### Density of states near the Fermi level and work function for a set of films with (110) faces

All values in the table are calculated. They cover the density of states near the Fermi level and work function of 7 films with (110) faces and come from PBE runs in CP2K 2026.2. The crystal structures had been relaxed beforehand with PBEsol.

| crystal | crystal structure | film | DOS within 0.2 eV of the Fermi level (states/eV per atom) | work function (eV) |
|---|---|---|---|---|
| W6Mo(110) | C2/m | 13.0 Å | 0.66 | 4.587 |
| FeRu2Pb(110) | Heusler | 11.0 Å | 0.98 | 4.386 |
| ZrHf4C5(110) | C2/m | 6.2 Å | 0.25 | 3.583 |
| NiW(110) | P4/mmm | 9.4 Å | 0.90 | 4.391 |
| NiRu3(110) | Pmmm | 8.6 Å | 1.29 | 5.192 |
| InAg(110) | – | 10 Å, Ag at the surface | 0.32 | 4.171 |
| AlIr(110) | CsCl type | 4.2 Å | 0.75 | 5.166 |

On the whole, the density of states near the Fermi level is higher where the work function is larger. Compare W6Mo(110) and FeRu2Pb(110): 4.587 eV against 4.386 eV for the work function, but 0.66 states/eV per atom against 0.98 states/eV per atom for the density of states near the Fermi level, so the density of states near the Fermi level of W6Mo(110) is lower despite its larger work function. NiRu3(110) and AlIr(110) have nearly the same work function (5.192 eV and 5.166 eV) but clearly different densities of states near the Fermi level (1.29 states/eV per atom and 0.75 states/eV per atom). At the top end, NiRu3(110) reaches a work function of 5.192 eV, and at the bottom end ZrHf4C5(110) has 3.583 eV.